SIESTA was used with LDA to calculate the minimum direct gap, ionisation energy and electron affinity of the 9 films that contain oxygen tabulated below. Geometry relaxation was done separately with HSE06, and the resulting structures were used as they stood.

| crystal | crystal structure | film | minimum direct gap (eV) | ionisation energy (eV) | electron affinity (eV) |
|---|---|---|---|---|---|
| ZrGeO4(101) | I4_1/a | 8.8 Å | 3.299 | 6.238 | 2.994 |
| K2Ge2Pb2O7(10-10) | P-3 | 15.0 Å | 2.392 | 4.666 | 2.280 |
| BaMoO4(001) | I4_1/a | 9.5 Å | 3.995 | 6.889 | 2.894 |
| TaGaO4(001) | P2/c | 5.0 Å | 2.838 | 7.128 | 4.408 |
| HfO2(110) | Pca2_1 | 3.6 Å | 4.199 | 6.588 | 2.450 |
| CaAl2O4(010) | P2_1/m | 5.7 Å | 4.001 | 5.689 | 1.690 |
| SrO2(100) | Cmcm | 10.3 Å | 2.845 | 3.907 | 1.096 |
| ScTaO4(110) | P2/c | 3.7 Å | 3.660 | 7.013 | 3.436 |
| ZnGeO3(10-11) | R-3 | 12.4 Å | 1.799 | 7.101 | 5.306 |

At 7.128 eV, the ionisation energy of TaGaO4(001) is the highest in the table, whereas that of SrO2(100), at 3.907 eV, is the lowest. Crystals with a larger electron affinity generally also have a higher ionisation energy, although the pattern is not without exceptions. One counter-example is ZrGeO4(101), whose electron affinity of 2.994 eV is larger than the 2.894 eV of BaMoO4(001). Even so, its ionisation energy is lower, at 6.238 eV compared with 6.889 eV.